The table below lists the lattice thermal conductivity at 300 K and formation energy of 6 crystals of two elements, calculated with r2SCAN+rVV10 in VASP. No calculation is behind the mean atomic mass. It is fixed by the formula.

```
crystal           lattice thermal conductivity at 300 K (W/(m K))  mean atomic mass (u)  formation energy (eV/atom)
BN (R3m)                                                      241                  12.4                       -1.45
BN (P6_3/mmc)                                                 241                  12.4                       -1.45
BN (zinc blende)                                              852                  12.4                       -1.43
BN (wurtzite)                                                 664                  12.4                       -1.41
BS (R-3m)                                                     146                  21.4                       -0.54
MoTe2 (P6_3/mmc)                                               19                 117.0                       -0.30
```

As a general tendency, a higher mean atomic mass goes with a lower lattice thermal conductivity at 300 K in this table. Of all entries, BN (zinc blende) has the highest lattice thermal conductivity at 300 K at 852 W/(m K), while MoTe2 has the lowest at 19 W/(m K).